# Ionisation energy, electron affinity and minimum direct gap of films that contain tellurium

For 10 films that contain tellurium, ionisation energy, electron affinity and minimum direct gap were computed. The method was LDA, and the program was SIESTA. The table shows the results. The structures used here come from a relaxation with PBEsol. That step came first.

| crystal | crystal structure | film | ionisation energy (eV) | electron affinity (eV) | minimum direct gap (eV) |
|---|---|---|---|---|---|
| Ge2TeS(010) | Cm | 4.0 Å | 4.9 | 4.121 | 0.97 |
| Mg5Zn10Te9Se6(100) | – | 11 Å, Se at the surface | 5.6 | 3.917 | 1.65 |
| Zn3Hg2Te5(100) | I-4m2 | 8.8 Å | 5.1 | 3.900 | 1.23 |
| Hg4TeSeS2(010) | Cm | 4.3 Å | 5.5 | 3.836 | 1.63 |
| Pb2TeS(11-20) | R-3m | 8.7 Å | 4.8 | 3.829 | 1.12 |
| PbTe(001) | rock salt | 12.9 Å | 4.8 | 3.737 | 1.03 |
| Pb5Te2S3(11-20) | R-3m | 4.3 Å | 4.8 | 3.418 | 1.44 |
| Zn4HgTe2Se3(11-20) | R3m | 4.2 Å | 5.8 | 3.396 | 2.43 |
| Mg5TeS4(100) | I-4m2 | 8.3 Å | 5.2 | 3.358 | 1.89 |
| Zn4CdTe5(11-20) | R3m | 4.3 Å | 5.5 | 2.996 | 2.53 |

Where the ionisation energy is higher, the minimum direct gap is mostly larger too. Ge2TeS(010) does not follow this. Its ionisation energy is higher than that of Pb2TeS(11-20), 4.9 eV against 4.8 eV. Yet its minimum direct gap is smaller: 0.97 eV against 1.12 eV.